**Band gaps of crystals that contain arsenic**

Calculated band gaps for 17 crystals that contain arsenic. Method: PBE0. Code: PySCF 2.15.1. Structures were relaxed beforehand with a different method, PBE. Mean atomic mass was taken from the chemical formula. No calculation involved.

| crystal | band gap (eV) | mean atomic mass (u) |
|---|---|---|
| InTlAs2 (P-4m2) | 0.00 | 117 |
| InAs (zinc blende) | 0.52 | 95 |
| AlInSbAs (R3m) | 1.05 | 85 |
| AlInSbAs (Pmm2) | 1.23 | 85 |
| AlIn3As4 (P-43m) | 1.40 | 84 |
| Cd2AsCl (P3m1) | 0.00 | 84 |
| Ge3As4 (P-43m) | 1.26 | 74 |
| AlGaSbAs (P3m1) | 1.32 | 73 |
| BaLiAs (P-6m2) | 1.91 | 73 |
| GaInAsP (P3m1) | 1.22 | 73 |
| Al3Sb2As (P3m1) | 1.66 | 67 |
| Zn2SiGeAs4 (I-4) | 1.73 | 66 |
| Al2SbAs (P3m1) | 1.46 | 63 |
| ZnSiAs2 (I-42d) | 2.30 | 61 |
| Al3SbAs2 (P3m1) | 2.01 | 59 |
| Al4SbAs2P (Amm2) | 2.17 | 51 |
| Al4As3P (I-42m) | 2.85 | 45 |

Similar mean atomic mass, different band gap: AlInSbAs (Pmm2) (85 u, 1.23 eV) and Cd2AsCl (84 u, 0.00 eV). Where the mean atomic mass is higher, the band gap is mostly smaller. AlIn3As4 is an exception with respect to GaInAsP. Its mean atomic mass is higher (84 u against 73 u), but its band gap is larger (1.40 eV against 1.22 eV). BaLiAs and Al2SbAs are another exception. BaLiAs has the higher mean atomic mass (73 u against 63 u), but its band gap is larger (1.91 eV against 1.46 eV). 3 crystals contain phosphorus. Their mean band gap is 2.08 eV. The others average 1.27 eV. A calculation like this does not prove a crystal can be made. Some entries here are paper crystals only.